### Calculated ionisation energy and minimum direct gap for films with (010) faces

This table holds the calculated ionisation energy and minimum direct gap of 8 films with (010) faces. The calculations were done in VASP at the optB88-vdW level. Before these calculations, all structures were relaxed with PBEsol.

```
crystal	crystal structure	film	ionisation energy (eV)	minimum direct gap (eV)
AlBN2(010)	Cm	4.1 Å	5.128	1.48
Ge5Te2Se2S(010)	Cm	8.0 Å	4.992	0.79
Sn2TeS(010)	Cm	8.5 Å	4.750	0.79
Sc2InN3(010)	Immm	9.1 Å	4.345	1.41
GeSnTeSe(010)	R3m	4.2 Å	4.888	0.89
AlGa2As3(010)	Imm2	18.1 Å	5.275	1.09
Al2In3SbAs4(010)	Cm	8.5 Å	5.220	1.13
In3As2P(010)	Imm2	12.8 Å	5.112	0.66
```

The highest ionisation energy in the table belongs to AlGa2As3(010), with 5.275 eV, and the lowest to Sc2InN3(010), with 4.345 eV. In this table, the minimum direct gap and the ionisation energy show no clear relation.